### Calculated bulk modulus, shear modulus, mean nearest-neighbour distance and longitudinal speed of sound of crystals that contain titanium

This memo covers 7 crystals that contain titanium. Their bulk modulus, shear modulus, mean nearest-neighbour distance and longitudinal speed of sound were calculated with LAMMPS 22 Jul 2025 using rigid-ion Morse, and the results are tabulated below.

| crystal | structure | bulk modulus (GPa) | shear modulus (GPa) | mean nearest-neighbour distance (Å) | longitudinal speed of sound (km/s) |
|---|---|---|---|---|---|
| TiSiO4 | Pmc2_1 | 23.36 | 30.05 | 1.662 | 5.6 |
| Ti2GeO6 | C222 | 97.81 | 18.57 | 1.744 | 6.8 |
| TiZnNi3SiO8 | R3m | 178.24 | 87.05 | 1.809 | 7.5 |
| Sr4ZrTi3O12 | Im-3m | 171.19 | 96.37 | 2.123 | 7.7 |
| Ti2GeSnO8 | Immm | 232.42 | 130.80 | 1.939 | 8.7 |
| ZrTiSiSnO8 | P-1 | 251.50 | 122.18 | 1.891 | 8.9 |
| Zr2TiSiO8 | Cmmm | 265.97 | 122.92 | 1.896 | 9.4 |

- The highest longitudinal speed of sound belongs to Zr2TiSiO8 (9.4 km/s) and the lowest to TiSiO4 (5.6 km/s).
- A higher longitudinal speed of sound tends to go with a higher bulk modulus, although not in every case.
- Sr4ZrTi3O12 and TiZnNi3SiO8 are an exception: the longitudinal speed of sound of Sr4ZrTi3O12 is higher (7.7 km/s against 7.5 km/s), but its bulk modulus of 171.19 GPa is lower than that of TiZnNi3SiO8 (178.24 GPa).
- Splitting the table, the 3 crystals that contain zirconium give a mean longitudinal speed of sound of 8.7 km/s and the others 7.1 km/s.